Calculated volume per atom, minimum direct gap and density of crystals that contain selenium

We calculate the volume per atom, minimum direct gap and density of 14 crystals that contain selenium with MS2 in GPAW, and the following table reports the results.

```json
[
  {"crystal": "SrSe", "structure": "rock salt", "volume per atom (Å³)": 30.741, "minimum direct gap (eV)": 3.2, "density (g/cm³)": 4.50},
  {"crystal": "NaLaSe2", "structure": "R-3m", "volume per atom (Å³)": 28.195, "minimum direct gap (eV)": 2.9, "density (g/cm³)": 4.71},
  {"crystal": "Mg3Te2Se", "structure": "P3m1", "volume per atom (Å³)": 31.115, "minimum direct gap (eV)": 2.5, "density (g/cm³)": 3.62},
  {"crystal": "CsAuSe", "structure": "Cmcm", "volume per atom (Å³)": 36.744, "minimum direct gap (eV)": 2.2, "density (g/cm³)": 6.16},
  {"crystal": "GeSe2", "structure": "P3_121", "volume per atom (Å³)": 27.036, "minimum direct gap (eV)": 1.6, "density (g/cm³)": 4.72},
  {"crystal": "CdSe", "structure": "wurtzite", "volume per atom (Å³)": 28.510, "minimum direct gap (eV)": 1.0, "density (g/cm³)": 5.57},
  {"crystal": "Zn3Te2Se", "structure": "P3m1", "volume per atom (Å³)": 26.088, "minimum direct gap (eV)": 1.0, "density (g/cm³)": 5.63},
  {"crystal": "CdSe", "structure": "zinc blende", "volume per atom (Å³)": 28.489, "minimum direct gap (eV)": 0.9, "density (g/cm³)": 5.58},
  {"crystal": "Cd3Te2Se", "structure": "P3m1", "volume per atom (Å³)": 32.270, "minimum direct gap (eV)": 0.6, "density (g/cm³)": 5.76},
  {"crystal": "Pb3Te2Se", "structure": "P-3m1", "volume per atom (Å³)": 31.698, "minimum direct gap (eV)": 0.5, "density (g/cm³)": 8.34},
  {"crystal": "Pb2TeSe", "structure": "R-3m", "volume per atom (Å³)": 30.919, "minimum direct gap (eV)": 0.5, "density (g/cm³)": 8.34},
  {"crystal": "PbSe", "structure": "rock salt", "volume per atom (Å³)": 28.686, "minimum direct gap (eV)": 0.3, "density (g/cm³)": 8.28},
  {"crystal": "ZnCdHgSe3", "structure": "P3m1", "volume per atom (Å³)": 26.696, "minimum direct gap (eV)": 0.3, "density (g/cm³)": 6.38},
  {"crystal": "Ge4TeSe3", "structure": "R3m", "volume per atom (Å³)": 23.203, "minimum direct gap (eV)": 0.2, "density (g/cm³)": 5.86}
]
```

For NaLaSe2 the density is 4.71 g/cm³, for GeSe2 it is 4.72 g/cm³, almost the same. The minimum direct gap, in contrast, differs clearly: 2.9 eV and 1.6 eV. On the whole, the minimum direct gap falls as the density rises, although the trend admits exceptions.

CsAuSe and CdSe (zinc blende) depart from the trend. With a density of 6.16 g/cm³, CsAuSe exceeds CdSe (zinc blende) (5.58 g/cm³), yet the minimum direct gap of CsAuSe, 2.2 eV, is larger than that of CdSe (zinc blende), 0.9 eV. The 3 crystals that contain lead have a mean density of 8.32 g/cm³, the others one of 5.32 g/cm³.